### A table of mean nearest-neighbour distance and density for crystals that contain tantalum

We calculated the mean nearest-neighbour distance and density of 8 crystals that contain tantalum with PET-OMat-S, using UPET, and list them in the table. The column with the mean atomic mass comes from the formula of each crystal, not from the calculations.

<table>
<tr><th>crystal</th><th>structure</th><th>mean nearest-neighbour distance (Å)</th><th>mean atomic mass (u)</th><th>density (g/cm³)</th></tr>
<tr><td>Ti2TaNbO8</td><td>Pmmm</td><td>2.00</td><td>41</td><td>6.0</td></tr>
<tr><td>NaTaO3</td><td>Pnma</td><td>2.09</td><td>50</td><td>6.9</td></tr>
<tr><td>TaSi</td><td>zinc blende</td><td>2.50</td><td>105</td><td>7.2</td></tr>
<tr><td>Ti3TaNb2C6</td><td>P2/m</td><td>2.18</td><td>49</td><td>7.5</td></tr>
<tr><td>TiTa2VSi4</td><td>Pmm2</td><td>2.60</td><td>72</td><td>7.9</td></tr>
<tr><td>TiTaC</td><td>Cmmm</td><td>2.14</td><td>80</td><td>9.7</td></tr>
<tr><td>TiTa2C3</td><td>P-3m1</td><td>2.21</td><td>74</td><td>11.3</td></tr>
<tr><td>Ta4NiPt</td><td>I422</td><td>2.63</td><td>163</td><td>16.2</td></tr>
</table>

- The mean nearest-neighbour distance ranges from 2.00 Å for Ti2TaNbO8 up to 2.63 Å for Ta4NiPt.
- On the whole, the mean atomic mass is higher where the mean nearest-neighbour distance is larger, although the rule is not strict.
- Not every pair fits, however. Compared with TiTaC, TiTa2VSi4 has the larger mean nearest-neighbour distance, 2.60 Å against 2.14 Å, and still its mean atomic mass of 72 u is lower than the 80 u of TiTaC.